# Crystals of three elements: minimum optical phonon frequency and Poisson's ratio

The table lists the minimum optical phonon frequency and Poisson's ratio of 8 crystals of three elements, calculated with MACE-MPA-0 in MACE.

```
crystal,structure,min. optical phonon at Γ (cm⁻¹),Poisson's ratio
NbWSi4,Cmmm,149.1,0.2294
Fe4Co3Ni,Cmmm,119.7,0.3053
ZrHf3Si4,Cmc2_1,90.4,0.2290
Mg3CdO4,P-4m2,85.3,0.3344
Sc2PBr3,P4/mmm,34.1,0.2466
Ta3Mn3Sn2,P-6m2,27.0,0.3569
Al2Ni3Cu,P-6m2,-74.9,0.3249
VMoN2,R-3m,-123.2,0.3403
```

Range of the minimum optical phonon frequency: from −123.2 cm⁻¹ for VMoN2 to 149.1 cm⁻¹ for NbWSi4. In most cases, the minimum optical phonon frequency is lower where the Poisson's ratio is higher. Compare NbWSi4 and ZrHf3Si4: Poisson's ratio 0.2294 against 0.2290, minimum optical phonon frequency 149.1 cm⁻¹ against 90.4 cm⁻¹. Despite the higher Poisson's ratio, NbWSi4 has the higher minimum optical phonon frequency. The table lists phonon frequencies, with imaginary ones written as negative numbers. A single imaginary frequency is enough to show that the structure is not stable in this form.